**Calculated mean nearest-neighbour distance, minimum direct gap and density of crystals that contain magnesium**

The 8 crystals that contain magnesium in the table below are compared by their mean nearest-neighbour distance, minimum direct gap and density, which were computed with SIESTA at the AM05 level. While the other values come from the calculations, the mean atomic mass is fixed by the formula of each crystal.

| crystal | mean nearest-neighbour distance (Å) | minimum direct gap (eV) | density (g/cm³) | mean atomic mass (u) |
|---|---|---|---|---|
| Mg2ZrGeO6 (R3) | 1.9682 | 4.03 | 4.764 | 31 |
| Mg2ZrSnO6 (P4/mmm) | 2.1852 | 0.97 | 4.436 | 35 |
| Mg2SiGeO6 (R3) | 1.8629 | 3.38 | 4.346 | 25 |
| MgTi2O5 (Cmc2_1) | 1.9185 | 2.85 | 3.626 | 25 |
| Mg3CdSe2S2 (Cmm2) | 2.5174 | 2.30 | 3.334 | 51 |
| Mg2TeS (P-4m2) | 2.5864 | 2.00 | 3.058 | 52 |
| MgO (P6_3/mmc) | 2.0358 | 3.20 | 2.935 | 20 |
| Mg3AsP (Cmme) | 2.6306 | 0.58 | 2.576 | 36 |

At 2.6306 Å, the mean nearest-neighbour distance of Mg3AsP is the largest in the table, whereas Mg2SiGeO6 has the smallest mean nearest-neighbour distance, with 1.8629 Å. Crystals with a larger mean nearest-neighbour distance tend to have a smaller minimum direct gap, although this is a general tendency and not a strict rule. Not all crystals fit this pattern, as the case of Mg2ZrGeO6 and Mg2SiGeO6 shows: the mean nearest-neighbour distance of Mg2ZrGeO6 is larger (1.9682 Å against 1.8629 Å), while its minimum direct gap is larger (4.03 eV against 3.38 eV).